The table lists 14 crystals of three elements with their elastic constant C44, longitudinal speed of sound, mean nearest-neighbour distance and bulk modulus. All values were calculated with MACE-MPA-0 in MACE 0.3.16.

| crystal | structure | C44 (GPa) | longitudinal speed of sound (km/s) | mean nearest-neighbour distance (Å) | bulk modulus (GPa) |
|---|---|---|---|---|---|
| ZrMnF6 | Fm-3m | 10.79 | 6.26 | 2.0560 | 82.4 |
| Ag4TeSe5 | I4/m | 13.11 | 3.20 | 2.7483 | 49.1 |
| SiSnSe4 | I-4 | 13.72 | 2.56 | 2.3464 | 15.0 |
| LiGaS2 | P3m1 | 19.10 | 5.10 | 2.2720 | 44.6 |
| Ba3Au2O6 | I4/mmm | 22.66 | 3.86 | 2.3002 | 79.7 |
| CaSeO4 | P6_222 | 25.95 | 5.71 | 1.7985 | 58.1 |
| Pd4Bi3Sb | P-6m2 | 33.38 | 3.30 | 2.8285 | 85.3 |
| La3InO | Pm-3m | 36.07 | 4.11 | 2.7418 | 68.6 |
| CoNiPd2 | P3m1 | 50.69 | 4.90 | 2.5333 | 164.9 |
| ThAl8Fe4 | I4/mmm | 59.03 | 6.16 | 2.6168 | 117.1 |
| ZrTeO | P2_13 | 61.33 | 4.90 | 2.3902 | 130.2 |
| MnCuAg2 | P4/mmm | 63.91 | 3.97 | 2.7538 | 97.0 |
| NaTa2O6 | Fd-3m | 65.99 | 5.53 | 2.1399 | 87.7 |
| CoCuRu | P3m1 | 76.53 | 5.64 | 2.5322 | 194.7 |

The bulk modulus ranges from 15.0 GPa for SiSnSe4 to 194.7 GPa for CoCuRu. As a rule, the elastic constant C44 is higher where the bulk modulus is higher. The rule does not always hold.

Compare CoNiPd2 and NaTa2O6: bulk modulus 164.9 GPa and 87.7 GPa, elastic constant C44 50.69 GPa and 65.99 GPa. Here the crystal with the higher bulk modulus has the lower elastic constant C44, against the trend. ZrMnF6 and LiGaS2 also break the trend. The bulk modulus of ZrMnF6 is higher, at 82.4 GPa against 44.6 GPa. But the elastic constant C44 of ZrMnF6 is lower, at 10.79 GPa against 19.10 GPa. The mean bulk modulus is 40.7 GPa for the 3 crystals that contain selenium, and 104.7 GPa for the rest.